Crystals of space group P6_3mc that contain carbon: density, lattice parameter c and shear modulus

Using MACE at the MACE-MPA-0 level, the density, lattice parameter c and shear modulus were obtained for 14 crystals of space group P6_3mc that contain carbon. They are listed below.

<table>
<tr><th>crystal</th><th>density (g/cm³)</th><th>c (Å)</th><th>shear modulus (GPa)</th></tr>
<tr><td>NbAlWC</td><td>9.489</td><td>13.358</td><td>96.98</td></tr>
<tr><td>CrAlMoC</td><td>6.383</td><td>13.037</td><td>98.31</td></tr>
<tr><td>MoSiC2</td><td>5.282</td><td>11.454</td><td>88.81</td></tr>
<tr><td>VAlC2</td><td>3.592</td><td>10.008</td><td>76.87</td></tr>
<tr><td>CrAlWC</td><td>9.195</td><td>13.033</td><td>106.31</td></tr>
<tr><td>TaCrAlC</td><td>8.707</td><td>13.122</td><td>116.53</td></tr>
<tr><td>TiAlWC</td><td>8.404</td><td>13.400</td><td>119.99</td></tr>
<tr><td>NbCrAlC</td><td>5.877</td><td>13.088</td><td>96.90</td></tr>
<tr><td>VGaC2</td><td>4.974</td><td>10.456</td><td>61.48</td></tr>
<tr><td>ZrAlWC</td><td>8.761</td><td>13.818</td><td>83.84</td></tr>
<tr><td>AlInCO</td><td>5.410</td><td>10.717</td><td>66.12</td></tr>
<tr><td>HfSiC2</td><td>7.113</td><td>11.128</td><td>26.42</td></tr>
<tr><td>TiMoSiC</td><td>5.977</td><td>12.986</td><td>95.61</td></tr>
<tr><td>TiAlMoC</td><td>5.683</td><td>13.420</td><td>105.88</td></tr>
</table>

On the whole, the lattice parameter c is larger where the shear modulus is higher. Compare CrAlWC with ZrAlWC: the shear modulus is 106.31 GPa and 83.84 GPa respectively, so CrAlWC has the higher shear modulus, yet its lattice parameter c is smaller (13.033 Å against 13.818 Å). The 10 crystals that contain aluminium have a mean shear modulus of 96.77 GPa. The others average 68.08 GPa.